## Calculated outward shift of the neighbours, gap between filled and empty levels and maximum shift of a host atom for point defects in crystals that contain sulfur

The values below were calculated, not measured. They cover outward shift of the neighbours, gap between filled and empty levels and maximum shift of a host atom for 8 point defects in crystals that contain sulfur and were obtained with PBEsol in VASP.

| crystal | crystal structure | defect | mean outward shift of neighbours (Å) | gap between filled and empty levels (eV) | max. shift of a host atom (Å) |
|---|---|---|---|---|---|
| CdS | zinc blende | S vacancy, cell of 31 atoms | −0.4 | 1.79 | 0.420 |
| Sn3Se4S2 | – | Sn vacancy (next to 1 S and 5 Se), sheet, cell of 26 atoms | −0.4 | 0.56 | 2.294 |
| Mg3Cd3Se2S4 | Cm | S vacancy (site 4 of 4), cell of 35 atoms | −0.1 | 0.85 | 1.061 |
| Rb3InS3 | C2/m | In vacancy, cell of 27 atoms | −0.1 | 0.07 | 1.144 |
| NbCu3S4 | P-43m | Cu-on-Nb antisite, cell of 32 atoms | 0.0 | 0.00 | 0.069 |
| Co3Sn2S2 | R-3m | S vacancy, cell of 27 atoms | 0.0 | 0.00 | 0.129 |
| TeSO6 | R-3 | Te vacancy, cell of 31 atoms | 0.1 | 0.00 | 0.162 |
| Bi2SO2 | P-3m1 | Bi vacancy, cell of 29 atoms | 0.3 | 0.00 | 0.410 |

The largest maximum shift of a host atom was found for the Sn vacancy in Sn3Se4S2, at 2.294 Å. The smallest maximum shift of a host atom was that of the Cu-on-Nb antisite in NbCu3S4, at 0.069 Å. In most pairs of crystals, the one with the larger maximum shift of a host atom also had the larger gap between filled and empty levels. Against this tendency, the Sn vacancy in Sn3Se4S2 had a larger maximum shift of a host atom than the S vacancy in CdS (2.294 Å and 0.420 Å) but a smaller gap between filled and empty levels (0.56 eV and 1.79 eV).